### Longitudinal speed of sound, Poisson's ratio, estimated Vickers hardness and volume per atom of crystals of space group I-4 that contain antimony

Listed below are 8 crystals of space group I-4 that contain antimony together with their longitudinal speed of sound, Poisson's ratio, estimated Vickers hardness and volume per atom, each obtained from a PBEsol calculation in VASP 6.6.1.

\begin{tabular}{lrrrr}
\hline
crystal & longitudinal speed of sound (km/s) & Poisson's ratio & estimated Vickers hardness (GPa) & volume per atom (Å³) \\
\hline
AlGaIn2Sb4 & 3.900 & 0.277 & 4 & 31.6 \\
Ga4InSb5 & 3.934 & 0.260 & 4 & 29.7 \\
Al4GaSb5 & 4.545 & 0.269 & 4 & 29.2 \\
Al4InSb4P & 4.685 & 0.278 & 4 & 28.1 \\
Ga4InSb4P & 4.191 & 0.258 & 5 & 27.6 \\
Al4Sb2AsP & 5.438 & 0.274 & 5 & 25.2 \\
Al4SbAs2P & 5.774 & 0.273 & 6 & 23.7 \\
InB4Sb4P & 5.572 & 0.209 & 10 & 18.8 \\
\hline
\end{tabular}

The largest volume per atom in the table belongs to AlGaIn2Sb4 (31.6 Å³). The smallest volume per atom belongs to InB4Sb4P (18.8 Å³). Taken as a whole, the table suggests that a smaller volume per atom usually accompanies a higher estimated Vickers hardness. A mean volume per atom of 29.5 Å³ is found for the 4 crystals that contain gallium, and one of 23.9 Å³ for those that do not.